We calculated the density of states near the Fermi level, density and volume per atom of 15 crystals that contain antimony with PBE in VASP 6.6.1 and give the results in the table. Mean atomic masses are given for comparison. They follow from the formula and are not an output of the calculations.

```
crystal,structure,DOS within 0.2 eV of the Fermi level (states/eV per atom),density (g/cm³),volume per atom (Å³),mean atomic mass (u)
Ba2Sb,I4/mmm,0.61,4.945,44.38,132.14
GaBBi4Sb2,P3m1,0.31,6.896,34.92,145.00
LiHgSnSb2,P-4m2,0.30,5.990,31.59,113.95
In2Sb3,P-3m1,0.47,6.410,30.82,118.98
Mg2Sb3,P-3m1,0.34,4.879,28.18,82.78
MnSb4,C2/m,0.56,6.516,27.62,108.40
AuSn2Sb,P-3m1,0.48,8.429,27.39,139.04
SrCuSb,P6_3/mmc,0.07,5.677,26.61,90.98
GaSb2P3,P-6m2,0.37,4.372,25.71,67.69
LiAu2Sb2,I4/mmm,0.28,8.331,25.69,128.88
AlSbP2,P-4m2,0.34,3.456,25.31,52.67
AlGa2Sb2N,P3m1,0.25,4.966,23.63,70.66
NaAg4Sb2,R-3m,0.30,7.104,23.31,99.71
LiAg2Sb,Heusler,0.12,7.376,19.39,86.11
AlGa3SbN3,P3m1,0.15,5.360,15.49,49.99
```

On the whole, the mean atomic mass rises with the volume per atom: where the volume per atom is larger, the mean atomic mass tends to be higher too. One case against the tendency: Mg2Sb3 has a volume per atom of 28.18 Å³ and LiAu2Sb2 one of 25.69 Å³, but the mean atomic mass of Mg2Sb3 (82.78 u) is lower than that of LiAu2Sb2 (128.88 u). No crystal here has a volume per atom above that of Ba2Sb, which is 44.38 Å³, and none has one below that of AlGa3SbN3, which is 15.49 Å³. The 3 crystals that contain aluminium have a mean volume per atom of 21.48 Å³, the others one of 28.80 Å³. The volume per atom is almost equal for LiAu2Sb2 (25.69 Å³) and AlSbP2 (25.31 Å³), but the mean atomic mass is 128.88 u for the first and 52.67 u for the second.